## Values of densities of states near the Fermi level for crystals of space group P2/m

This table contains calculated densities of states near the Fermi level for 13 crystals of space group P2/m. Method: PBE. Code: CP2K. Crystal structures were relaxed beforehand with PBEsol. Unlike the other columns, the mean atomic mass requires no calculation beyond the formula.

| crystal | mean atomic mass (u) | DOS within 0.2 eV of the Fermi level (states/eV per atom) |
|---|---|---|
| ZnReS4 | 63.3 | 0.47 |
| MnFe4Pt5 | 125.4 | 0.69 |
| TiNbCu2 | 67.0 | 0.81 |
| WMo3N4 | 66.0 | 0.44 |
| Al5Ni2CuRu2 | 51.8 | 0.35 |
| FeNiP4 | 39.7 | 0.17 |
| Fe4Ni5Pt | 71.2 | 0.70 |
| CrNiB8 | 19.7 | 0.26 |
| ZrNb7 | 92.7 | 1.54 |
| Li2NiCuO4 | 25.0 | 0.15 |
| Ti4Si3Ge | 43.5 | 0.51 |
| VFeB8 | 19.3 | 0.26 |
| TaNbC | 95.3 | 0.31 |

No crystal in the table exceeds ZrNb7 in density of states near the Fermi level (1.54 states/eV per atom), and none falls below Li2NiCuO4 (0.15 states/eV per atom). Crystals with a higher density of states near the Fermi level tend to have a higher mean atomic mass.

Counter to this, Ti4Si3Ge combines a higher density of states near the Fermi level than TaNbC (0.51 states/eV per atom against 0.31 states/eV per atom) with a lower mean atomic mass (43.5 u against 95.3 u). Comparison of TiNbCu2 with MnFe4Pt5 gives a further exception. For density of states near the Fermi level, TiNbCu2 gives 0.81 states/eV per atom and MnFe4Pt5 gives 0.69 states/eV per atom, so TiNbCu2 has the higher density of states near the Fermi level. For mean atomic mass, TiNbCu2 gives 67.0 u and MnFe4Pt5 gives 125.4 u, so the mean atomic mass of TiNbCu2 is lower. For the 3 members that contain niobium, the mean density of states near the Fermi level is 0.89 states/eV per atom. For all other members it is 0.40 states/eV per atom. The density of states near the Fermi level of MnFe4Pt5, 0.69 states/eV per atom, is close to that of Fe4Ni5Pt, 0.70 states/eV per atom. Their mean atomic mass differs markedly, 125.4 u against 71.2 u.